Each row gives the calculated net spin moment per atom, lattice parameter a and band gap for one of 12 crystals of space group Fm-3m that contain oxygen. The calculations used PBEsol, run in VASP 6.6.1.

```
crystal    net moment per atom (μB)  a (Å)  band gap (eV)
ReWPb2O6                      0.026  7.963            0.0
Ba2TiReO6                     0.035  7.974            0.0
Ba2MgReO6                     0.058  8.043            0.0
AlFeBi2O6                     0.101  7.516            0.0
Sr2CaOsO6                     0.160  8.203            0.0
La2TiVO6                      0.164  7.761            0.0
Ba2ScRuO6                     0.275  8.110            0.0
BaSrRu2O6                     0.300  7.890            0.0
Sr2MnBiO6                     0.334  8.065            0.0
Sr2FeCuO6                     0.347  7.628            0.0
Ba2FeSnO6                     0.400  8.066            0.0
Ba2FeMoO6                     0.400  8.043            0.0
```

Sr2CaOsO6 shows the largest lattice parameter a of the set, 8.203 Å, and AlFeBi2O6 the smallest, 7.516 Å. Sorting by net spin moment per atom gives no consistent order in lattice parameter a. Averaged over the 4 crystals that contain iron, the lattice parameter a is 7.813 Å. The remaining crystals average 8.001 Å.